## Table of formation energy, minimum optical phonon frequency, bulk modulus and product of resistivity and mean free path for crystals that contain zirconium

Listed below are the formation energy, minimum optical phonon frequency, bulk modulus and product of resistivity and mean free path of 8 crystals that contain zirconium, each computed at the PBEsol level with the unnamed plane-wave code.

```
crystal           formation energy (eV/atom)  min. optical phonon at Γ (cm⁻¹)  bulk modulus (GPa)  resistivity × mean free path (×10⁻¹⁶ Ω m²)
ZrH2 (I4/mmm)                          −0.67                             1069               141.2                                       19.39
ZrTaCN (P4/mmm)                        −1.12                              179               297.0                                        7.56
ZrHfB2 (P4/mmm)                        −0.42                              142               175.1                                        7.12
ZrTe (NiAs type)                       −0.94                              129               105.4                                       34.48
ZrTiNbN3 (Imm2)                        −1.66                              119               292.6                                        7.02
ZrSi2N3 (P-3m1)                        −0.74                              115               248.8                                       10.52
Zr3WSi2 (Fmm2)                         −0.66                              114               164.3                                       14.58
Zr2Nb2CN (P4mm)                        −0.71                               99               195.3                                       11.63
```

A tendency was seen for the bulk modulus to be lower in crystals with a larger product of resistivity and mean free path. Compared with ZrHfB2, ZrSi2N3 had a larger product of resistivity and mean free path (10.52 ×10⁻¹⁶ Ω m² against 7.12 ×10⁻¹⁶ Ω m²) but a higher bulk modulus (248.8 GPa against 175.1 GPa), contrary to the trend.